# Calculated change in volume per atom, maximum gap near the Fermi level and distance to the site's neighbours in point defects in crystals that contain antimony

Calculated change in volume per atom, maximum gap near the Fermi level and distance to the site's neighbours are given here for 8 point defects in crystals that contain antimony. The method is PBEsol, and the program is VASP 6.6.1.

| crystal | crystal structure | defect | change in volume (%) | max. gap near the Fermi level (eV) | mean distance to neighbours (Å) |
|---|---|---|---|---|---|
| AlGa2SbAs2 | Pmn2_1 | Ge-doped, cell of 24 atoms | -1.9 | 0.24 | 2.469 |
| ScNiSb | half-Heusler | 12.5% Hf | -0.1 | 0.34 | 2.575 |
| In5SbP4 | I-4m2 | 20% Mg | -0.9 | 0.41 | 2.560 |
| Al3SbAs2 | P3m1 | Si-doped, cell of 24 atoms | -2.4 | 0.41 | 2.428 |
| Ti2AlNi2Sb | R3m | Zr-doped, cell of 24 atoms | 1.6 | 0.47 | 2.775 |
| BiSbO4 | Cmmm | Cl-doped, cell of 24 atoms | 2.4 | 0.84 | 2.521 |
| Al4InSb5 | R3m | Si-doped, cell of 30 atoms | -1.8 | 0.88 | 2.463 |
| TiCoSb | R3m | Sn-doped, −2% biaxial strain in the (111) plane, cell of 24 atoms | 0.5 | 0.95 | 2.530 |

The change in volume per atom is largest for Cl-doped BiSbO4 (2.4 %). It is smallest for Si-doped Al3SbAs2 (-2.4 %). Crystals with a larger change in volume per atom mostly have a larger distance to the site's neighbours as well. The rule has exceptions.

One exception is Cl-doped BiSbO4. Its change in volume per atom of 2.4 % exceeds the -0.1 % of ScNiSb with 12.5% Hf. Its distance to the site's neighbours, 2.521 Å, is nevertheless smaller than the 2.575 Å of ScNiSb with 12.5% Hf. Averaged over the 4 crystals that contain aluminium, the change in volume per atom is -1.1 %. Averaged over the others, it is 0.5 %.